Below are the elastic constant C33, bulk modulus, elastic constant C11 and minimum optical phonon frequency of 12 crystals of four elements, obtained from SevenNet-l3i5 calculations in SevenNet.

| crystal | C33 (GPa) | bulk modulus (GPa) | C11 (GPa) | min. optical phonon at Γ (cm⁻¹) |
|---|---|---|---|---|
| ZrTaNb2N4 (P3m1) | 499.4 | 314.95 | 516.1 | 92.50 |
| Ti3Al2Mo3C4 (P3m1) | 291.8 | 189.45 | 297.0 | 48.61 |
| Mg2Al3InO8 (R-3m) | 342.6 | 166.06 | 285.0 | 137.67 |
| ScFe2RuO6 (R3) | 207.8 | 171.34 | 248.8 | 134.91 |
| Mg6WTeO12 (R-3) | 183.6 | 122.58 | 210.0 | 111.78 |
| BaGa2Si2O8 (P-3) | 109.4 | 79.10 | 140.2 | 75.04 |
| Al3GaIn4S12 (R3) | 116.1 | 78.95 | 131.5 | 54.72 |
| TlBiSeO (P4/mmm) | 131.1 | 70.53 | 93.0 | −356.95 |
| Zn4TeSeS2 (P3m1) | 104.3 | 55.89 | 79.8 | 31.03 |
| Cd5Te2SeS2 (R3m) | 68.3 | 41.10 | 62.6 | 22.01 |
| Cs2HgPBr6 (P4/mmm) | 33.8 | 24.41 | 52.9 | −221.19 |
| CsKHCl (P4mm) | 22.3 | 15.56 | 29.7 | 47.29 |

The lowest minimum optical phonon frequency, −356.95 cm⁻¹, belongs to TlBiSeO, and the highest, 137.67 cm⁻¹, to Mg2Al3InO8. Crystals with a higher minimum optical phonon frequency tend to have a higher elastic constant C11 as well. One departure from this trend concerns CsKHCl and TlBiSeO. Although the minimum optical phonon frequency of CsKHCl is higher (47.29 cm⁻¹ versus −356.95 cm⁻¹), its elastic constant C11 is lower (29.7 GPa versus 93.0 GPa). Another counterexample concerns Mg6WTeO12 and Ti3Al2Mo3C4. Although Mg6WTeO12 has the higher minimum optical phonon frequency of the two (111.78 cm⁻¹ versus 48.61 cm⁻¹), its elastic constant C11 is lower (210.0 GPa versus 297.0 GPa). A negative number among the tabulated phonon frequencies stands for an imaginary mode. Such a mode signals that this form of the structure is not stable. The calculations leave open whether each of these crystals can be made, and several exist only as theoretical structures.